**Calculation of work function and surface energy for films that contain nickel**

The work function and surface energy of 18 films that contain nickel were obtained from r2SCAN calculations performed with VASP and are collected in the table.

```
crystal         crystal structure    film  work function (eV)  surface energy (J/m²)
ThNi2P2(100)               P4/nmm   4.1 Å                4.02                   1.16
NiAg(11-20)               WC type   5.4 Å                4.24                   1.22
Cd3Ni(111)             Cu3Au type   9.5 Å                4.31                   0.64
NbAlNi2(110)              Heusler   6.3 Å                4.32                   2.13
CoNiSiGe(010)              Pmc2_1  17.5 Å                4.34                   2.16
NiRuSi2(100)                 P2_1  13.8 Å                4.36                   1.98
Ni2B(100)                  I4/mcm   9.8 Å                4.38                   2.94
InNi3Bi(11-20)              P-6m2   8.5 Å                4.40                   0.86
NiRu(11-20)                  R-3m   9.1 Å                4.51                   2.78
NiSi(001)                    Pnma  13.8 Å                4.51                   2.04
TiNiGe2(100)               Pmn2_1   3.9 Å                4.56                   1.10
Ni2BiAs(11-20)              P-6m2   5.7 Å                4.56                   0.91
NiCu2Ag(100)                I-4m2   7.4 Å                4.57                   1.56
Al2CoNi(100)                 P2_1   9.1 Å                4.61                   2.00
AlNiCu(110)                  I4mm   4.1 Å                4.68                   1.64
NiPtGe2(100)               Pmn2_1   7.2 Å                4.79                   1.39
Al2NiRh(110)               P4/mmm   8.3 Å                4.83                   1.80
NiP2(001)                    C2/c  12.1 Å                5.09                   1.84
```

Within this table, the work function shows no recognisable trend with the surface energy.